Elastic constant C33 and estimated Vickers hardness of crystals that contain antimony

This report covers 11 crystals that contain antimony. Their elastic constant C33 and estimated Vickers hardness were obtained from PET-OMat-S calculations carried out with UPET.

| crystal | structure | C33 (GPa) | estimated Vickers hardness (GPa) |
|---|---|---|---|
| GaB3SbAs3 | R3m | 192.8 | 10.24 |
| AlB2Sb3 | I-4m2 | 120.2 | 4.97 |
| AlBSb2 | P-4m2 | 115.5 | 5.66 |
| Ga3InBSb5 | R3m | 100.0 | 3.73 |
| GaIn2BSb4 | R3m | 98.1 | 3.09 |
| Al3Ga2InSb6 | P3m1 | 92.7 | 3.71 |
| Al4In4Sb5As3 | P3m1 | 91.5 | 3.40 |
| AlGaIn2Sb4 | R3m | 79.2 | 3.21 |
| AlIn2Sb3 | P3m1 | 76.9 | 2.89 |
| In4SbAsP2 | P-4m2 | 69.0 | 3.73 |
| GaIn2Sb2As | I-4m2 | 60.9 | 3.33 |

There is a tendency in the table: a higher elastic constant C33 mostly comes with a higher estimated Vickers hardness. The tendency does not hold for GaIn2BSb4 and In4SbAsP2. The elastic constant C33 of GaIn2BSb4 is higher, 98.1 GPa compared with 69.0 GPa, but its estimated Vickers hardness, 3.09 GPa, is lower than that of In4SbAsP2, 3.73 GPa. For the 8 crystals that contain indium, the estimated Vickers hardness averages 3.39 GPa, compared with 6.96 GPa for all the others.

Whether a given crystal can be made is outside what these calculations reveal, and a few of those listed exist only on paper.